## Calculated band gap and formation energy of crystals that contain oxygen

The table lists the band gap and formation energy of 9 crystals that contain oxygen. All values were calculated with PBE in VASP 6.6.1.

| crystal | structure | band gap (eV) | formation energy (eV/atom) |
|---|---|---|---|
| HfO2 | fluorite | 3.8 | -3.4798 |
| LaYSc2O6 | Pm | 3.3 | -3.4252 |
| Al2O3 | R-3m | 2.7 | -2.4428 |
| Zr3TiO8 | I4/mmm | 1.7 | -3.2067 |
| Zn2Al2CdO6 | R3m | 0.7 | -1.9554 |
| K2TaVO6 | Fm-3m | 0.7 | -2.3759 |
| Zn2Sn3O5 | R-3m | 0.0 | -0.9164 |
| WSi3O8 | Pmm2 | 0.0 | -2.2442 |
| RhIrO4 | Cmmm | 0.0 | -0.8390 |

- RhIrO4 has the highest formation energy here, -0.8390 eV/atom. HfO2 has the lowest, -3.4798 eV/atom.
- The formation energy and the band gap tend to move in opposite directions. A higher formation energy mostly comes with a smaller band gap.
- One exception is Al2O3 against Zr3TiO8. Al2O3 has the higher formation energy (-2.4428 eV/atom against -3.2067 eV/atom). Yet its band gap is larger: 2.7 eV against 1.7 eV.